For 9 crystals that contain antimony, the volume per atom and Young's modulus were calculated with PET-OMat-S using UPET, and the results are collected below.

```
crystal              volume per atom (Å³)  Young's modulus (GPa)
CdCo2Sb2P6O24 (R-3)                12.999                    109
TiMn2Co4Sb (P4/nmm)                13.016                    206
MnNi2Sb (Pm-3m)                    14.369                     74
Cu12Sn3Sb (Pmm2)                   14.600                     91
B3SbAsP (P3m1)                     14.676                    243
Li4CuAuSb2 (R3m)                   16.966                     53
Zr4Sb5P3 (Pm)                      22.000                     93
ScSb (P6_3/mmc)                    31.683                     33
AlIn7Sb5As3 (P3m1)                 33.120                     51
```

Values of Young's modulus range from 33 GPa for ScSb to 243 GPa for B3SbAsP. Crystals with a higher Young's modulus tend to have a smaller volume per atom. Compared with CdCo2Sb2P6O24, B3SbAsP has a higher Young's modulus (243 GPa versus 109 GPa) and yet a larger volume per atom (14.676 Å³ versus 12.999 Å³). The same kind of exception is seen for Zr4Sb5P3 relative to MnNi2Sb. The Young's modulus of Zr4Sb5P3 is higher at 93 GPa versus 74 GPa, yet its volume per atom of 22.000 Å³ is larger than the 14.369 Å³ found for MnNi2Sb. The 3 crystals that contain phosphorus have a mean Young's modulus of 148 GPa, the others one of 85 GPa.